Each row of the table is one of 14 arsenic-doped crystals. The columns give the maximum gap near the Fermi level and change in volume per atom. All entries were obtained with r2SCAN+rVV10 in the unnamed code.

```
crystal    crystal structure                      defect  max. gap near the Fermi level (eV)  change in volume (%)
ZnP2                  Pna2_1  As-doped, cell of 24 atoms                                 1.5                 1.025
GaN              zinc blende  As-doped, cell of 54 atoms                                 1.5                 2.943
Sn3F8                 P2_1/c  As-doped, cell of 44 atoms                                 1.4                 0.065
HgO                   P3_221  As-doped, cell of 24 atoms                                 1.3                 0.159
Cu2SiS3               Cmc2_1  As-doped, cell of 36 atoms                                 1.2                 0.950
ZnS                   P6_3mc  As-doped, cell of 32 atoms                                 1.1                 2.010
GaAlSb2                I-42d  As-doped, cell of 32 atoms                                 0.9                -1.465
Pt2Sn3S10               C2/m  As-doped, cell of 45 atoms                                 0.9                -0.642
WMoSe4                 P-6m2  As-doped, cell of 24 atoms                                 0.8                -0.826
PbTiO3                  P4mm  As-doped, cell of 30 atoms                                 0.7                 9.377
Cu2ZnSnS4                I-4  As-doped, cell of 32 atoms                                 0.5                 2.488
WMoTe4                 P-6m2  As-doped, cell of 24 atoms                                 0.5                -2.051
AlAgO2              P6_3/mmc  As-doped, cell of 32 atoms                                 0.3                 3.565
CuInS2                 I-42d  As-doped, cell of 32 atoms                                 0.3                 0.745
```

No clear tendency links the maximum gap near the Fermi level to the change in volume per atom here.